For 13 crystals of space group P4mm, the volume per atom, minimum direct gap and density were calculated with r2SCAN in VASP. The values are given below. Whether each of these crystals can actually be made is not established by such calculations, and some are known only on paper.

| crystal | volume per atom (Å³) | minimum direct gap (eV) | density (g/cm³) |
|---|---|---|---|
| BaSrTi2O6 | 12.521 | 2.619 | 5.53 |
| CsTlICl | 46.730 | 3.069 | 4.44 |
| HfPbO3 | 14.139 | 3.085 | 10.19 |
| CaSnO3 | 13.175 | 3.199 | 5.21 |
| AgNbO3 | 12.545 | 2.060 | 6.59 |
| CsNbO3 | 18.072 | 2.992 | 5.03 |
| MgZnO2 | 9.527 | 3.678 | 5.30 |
| Rb2Cu2TeSe | 27.158 | 0.844 | 5.14 |
| SrHfS3 | 24.596 | 1.671 | 4.89 |
| BaNbNO2 | 14.629 | 2.050 | 6.27 |
| SrHfSe3 | 28.544 | 1.500 | 5.85 |
| MgTiO3 | 12.390 | 3.688 | 3.22 |
| Ca2LaSiP | 33.089 | 0.342 | 2.79 |

The minimum direct gap and the volume per atom tend to move in opposite directions. An exception is CsTlICl: its minimum direct gap is larger than that of SrHfS3 (3.069 eV against 1.671 eV), yet its volume per atom is larger (46.730 Å³ against 24.596 Å³).